# Computed ionisation energy and minimum direct gap for films that contain aluminium

Calculations with PBE+D3(BJ), run in CP2K, supply the ionisation energy and minimum direct gap of the 9 films that contain aluminium in the table. Before these calculations, the crystal structures had been relaxed with PBE.

```
crystal             crystal structure   film  ionisation energy (eV)  minimum direct gap (eV)
LiAlO2(11-20)                    R-3m  7.1 Å                    5.66                     3.26
LiAlS2(11-20)                     R3m  9.5 Å                    6.06                     2.29
AlGaO3(11-20)                     R-3  7.4 Å                    7.14                     2.17
Al3PN2(110)                    Cmc2_1  5.0 Å                    5.98                     2.04
Al2InAs2P(100)                   Imm2  8.2 Å                    5.37                     1.60
AlInO3(11-20)                     R3c  5.2 Å                    6.49                     1.47
Al3Ga2SbAs4(11-20)                R3m  8.3 Å                    4.96                     1.38
Al2Ga2C3(11-20)                  R-3m  8.4 Å                    4.78                     1.17
AlGa2SbAs2(100)                 I-4m2  8.4 Å                    4.78                     0.80
```

As a rule, the crystals with the higher ionisation energy also show the larger minimum direct gap. One exception involves AlInO3(11-20) and LiAlO2(11-20). Although AlInO3(11-20) has the higher ionisation energy, with 6.49 eV against 5.66 eV, its minimum direct gap of 1.47 eV is smaller than that of LiAlO2(11-20), 3.26 eV. AlGa2SbAs2(100) has the smallest minimum direct gap of the set and LiAlO2(11-20) the largest, with 0.80 eV and 3.26 eV.